**Computed band gap and effective electron mass: crystals of space group R3**

The band gap and effective electron mass of 17 crystals of space group R3 in this table come from mBJ calculations in VASP 6.6.1. Structures had been relaxed with PBEsol before these calculations. The mean atomic mass is not a calculated result. It follows from the formula.

\begin{tabular}{lrrr}
\hline
crystal & band gap (eV) & mean atomic mass (u) & electron mass (mₑ) \\
\hline
LuAl3O6 & 7.123 & 35 & 0.44 \\
Mg2HfSiO6 & 6.935 & 35 & 0.87 \\
YAl3O6 & 6.767 & 27 & 0.59 \\
Mg2SiGeO6 & 6.646 & 25 & 0.49 \\
ScAl3O6 & 6.514 & 22 & 3.66 \\
Al3InO6 & 5.585 & 29 & 0.42 \\
YScGa2O6 & 5.583 & 37 & 0.58 \\
ScAlIn2O6 & 4.459 & 40 & 0.41 \\
Li2NbPO6 & 4.377 & 23 & 2.60 \\
Li2TaSbO6 & 4.368 & 41 & 0.68 \\
CsCdAs3O6 & 4.077 & 51 & 1.01 \\
AlIn3O6 & 3.633 & 47 & 0.31 \\
Li2BiSbO6 & 2.964 & 44 & 0.72 \\
Li2BiAsO6 & 2.843 & 39 & 0.75 \\
AlFeBi2O6 & 2.188 & 60 & 3.42 \\
Zn2GePbO6 & 1.445 & 51 & 0.30 \\
NaLiBi2O6 & 1.273 & 54 & 0.69 \\
\hline
\end{tabular}

ScAl3O6 has the largest effective electron mass in the table, 3.66 mₑ, and Zn2GePbO6 the smallest, 0.30 mₑ. No clear trend links the effective electron mass to the mean atomic mass in these crystals.